### Change in volume per atom, substitution energy and distance to the site's neighbours of hafnium-doped crystals

For 10 hafnium-doped crystals we calculated the change in volume per atom, substitution energy and distance to the site's neighbours with PBE in VASP 6.6.1, and the results are gathered in the table below.

| crystal | crystal structure | defect | change in volume (%) | substitution energy (eV) | mean distance to neighbours (Å) |
|---|---|---|---|---|---|
| KIn4 | I4/mmm | Hf-doped, cell of 25 atoms | -0.6 | 2.2 | 3.91 |
| Li | bcc | Hf-doped, cell of 54 atoms | -1.1 | 2.1 | 3.03 |
| TiSi2 | Fddd | Hf-doped, cell of 36 atoms | 1.3 | 0.3 | 2.74 |
| Al5CuWMo | P4/mmm | Hf-doped, cell of 32 atoms | 1.9 | 0.3 | 2.85 |
| Nb | bcc | Hf-doped, cell of 32 atoms | 0.6 | 0.2 | 2.93 |
| TiSi | Pnma | Hf-doped, cell of 32 atoms | 1.1 | 0.1 | 2.69 |
| TiS | WC type | Hf-doped, cell of 36 atoms | 1.0 | 0.1 | 2.53 |
| ZrTi2N3 | P-3m1 | Hf-doped, cell of 24 atoms | -0.3 | -0.1 | 2.23 |
| TaNbN2 | P-6m2 | Hf-doped, cell of 36 atoms | 0.5 | -0.4 | 2.26 |
| ZrTiO4 | I-4m2 | Hf-doped, cell of 30 atoms | -0.3 | -0.4 | 2.07 |

The largest distance to the site's neighbours in the table belongs to Hf-doped KIn4 (3.91 Å), and the smallest to Hf-doped ZrTiO4 (2.07 Å). There is a general tendency for the distance to the site's neighbours to be larger in crystals whose substitution energy is higher, with some exceptions.

Hf-doped TiSi2 and Hf-doped Nb break the pattern: Hf-doped TiSi2 has the higher substitution energy of the two (0.3 eV versus 0.2 eV), and still its distance to the site's neighbours (2.74 Å) is smaller than that of Hf-doped Nb (2.93 Å). The 5 crystals that contain titanium have a mean distance to the site's neighbours of 2.45 Å, while the others average 3.00 Å. The defects are neutral, and their energies refer to atoms exchanged with the pure elements.